# Bulk modulus and elastic constant C33 of crystals of 5 elements

The following table contains calculated bulk modulus and elastic constant C33 for 7 crystals of 5 elements. All calculations used PBEsol and were run in the unnamed code.

\begin{tabular}{lrrr}
\hline
crystal & structure & bulk modulus (GPa) & C33 (GPa) \\
\hline
BaSrHfTiO6 & P4\_2/mmc & 175.9 & 340.20 \\
LaTaSiGeO8 & I-4m2 & 193.3 & 397.58 \\
Sr2Ca2BiSbO & I4mm & 47.0 & 81.81 \\
LaAg2BiSe2O2 & P4mm & 78.6 & 91.37 \\
Nb2V2Si4As3P & I4mm & 167.8 & 353.95 \\
CuAg3Ge4P4S4 & R3m & 75.9 & 144.83 \\
CdCu3SiSnO8 & R3m & 142.0 & 172.45 \\
\hline
\end{tabular}

Across the table, the bulk modulus is highest for LaTaSiGeO8 (193.3 GPa) and lowest for Sr2Ca2BiSbO (47.0 GPa). On the whole, the elastic constant C33 tends to be higher where the bulk modulus is higher. The trend does not hold for BaSrHfTiO6 and Nb2V2Si4As3P. The bulk modulus is higher for BaSrHfTiO6 (175.9 GPa) than for Nb2V2Si4As3P (167.8 GPa), but the elastic constant C33 of BaSrHfTiO6, 340.20 GPa, is lower than the 353.95 GPa of Nb2V2Si4As3P. Taking the 3 entries that contain silicon separately, we obtain a mean bulk modulus of 167.7 GPa, against 94.3 GPa for the rest of the table.